We report the Debye temperature, maximum zone-centre phonon frequency without LO shift and elastic constant C12 of 6 crystals that contain sodium, calculated at the PET-OMat-S+D3(BJ) level with UPET 0.3.1.

```
crystal              elastic Debye temperature (K)  max. phonon at Γ, no LO shift (cm⁻¹)  C12 (GPa)
NaLaMgMoO6 (F-43m)                          422.99                                851.56       88.3
NaBeBi (P6_3/mmc)                           258.25                                493.46       41.8
NaLi5Bi2 (P3m1)                             250.14                                382.64       13.7
Na3SbS3 (R3c)                               280.88                                328.18       21.9
CsNaPb2Cl6 (P4/mmm)                         168.96                                235.89        7.1
CsNaPb2Br6 (P4/mmm)                         137.57                                152.26        7.2
```

The maximum zone-centre phonon frequency without LO shift ranges from 152.26 cm⁻¹ for CsNaPb2Br6 to 851.56 cm⁻¹ for NaLaMgMoO6. Crystals with a higher maximum zone-centre phonon frequency without LO shift tend to have a higher elastic constant C12 as well. The trend does not hold for NaLi5Bi2 and Na3SbS3. Although NaLi5Bi2 has the higher maximum zone-centre phonon frequency without LO shift (382.64 cm⁻¹ versus 328.18 cm⁻¹), its elastic constant C12 of 13.7 GPa is lower than the 21.9 GPa of Na3SbS3.

Some of the crystals considered here exist only on paper, and calculations like these cannot show whether all of them can be made.